Table of distance to the site's neighbours and change in volume per atom for point defects in crystals that contain sulfur

The table lists 7 point defects in crystals that contain sulfur with their distance to the site's neighbours and change in volume per atom. Every value comes from my SCAN calculations in GPAW.

```
crystal   crystal structure                                           defect  mean distance to neighbours (Å)  change in volume (%)
PbS               rock salt                                           25% In                           2.9451                  −3.1
YS                rock salt                                           25% Se                           2.7896                   3.5
Li2S           antifluorite                       Cd-doped, cell of 48 atoms                           2.7146                   2.8
Zn2TeS                 P3m1                                           25% Al                           2.6783                   2.8
AlAgS2                 P3m1                                           25% Ge                           2.5118                   1.8
Zn2SeS                P-4m2  25% Al, +0.5% biaxial strain in the (001) plane                           2.3641                   2.2
Ni3Pb2S2               R-3m                                            25% P                           2.1681                  −1.4
```

The distance to the site's neighbours ranges from 2.1681 Å for Ni3Pb2S2 with 25% P up to 2.9451 Å for PbS with 25% In. As far as I can tell, knowing the change in volume per atom of a crystal in this set tells you little about its distance to the site's neighbours.